The table lists the maximum atomic spin moment and gap between filled and empty levels of 6 point defects in crystals that contain iron. All values were calculated with HSE06 in the unnamed plane-wave code. The atomic positions and cells were relaxed with r2SCAN before this step.

<table>
<tr><th>crystal</th><th>crystal structure</th><th>defect</th><th>max. spin moment of an atom (μB)</th><th>gap between filled and empty levels (eV)</th></tr>
<tr><td>CaFeSeO</td><td>Pnma</td><td>Ca vacancy, cell of 31 atoms</td><td>3.752</td><td>0.7</td></tr>
<tr><td>BiFeO3</td><td>R3c</td><td>Hf-doped, cell of 30 atoms</td><td>4.102</td><td>1.1</td></tr>
<tr><td>LiLa2FeO6</td><td>R-3</td><td>Fe-on-Li antisite, cell of 40 atoms</td><td>3.300</td><td>1.2</td></tr>
<tr><td>Sr2FeO3</td><td>Immm</td><td>Fe vacancy, cell of 29 atoms</td><td>3.487</td><td>2.0</td></tr>
<tr><td>CaFe2Si4O12</td><td>C2</td><td>N-doped, cell of 38 atoms</td><td>4.081</td><td>2.2</td></tr>
<tr><td>FeBO3</td><td>R-3c</td><td>B-on-Fe antisite, cell of 40 atoms</td><td>4.076</td><td>3.6</td></tr>
</table>

There is no clear link between the maximum atomic spin moment and the gap between filled and empty levels in these data. Of all entries, the B-on-Fe antisite in FeBO3 has the largest gap between filled and empty levels: 3.6 eV. At the other end is the Ca vacancy in CaFeSeO, with 0.7 eV.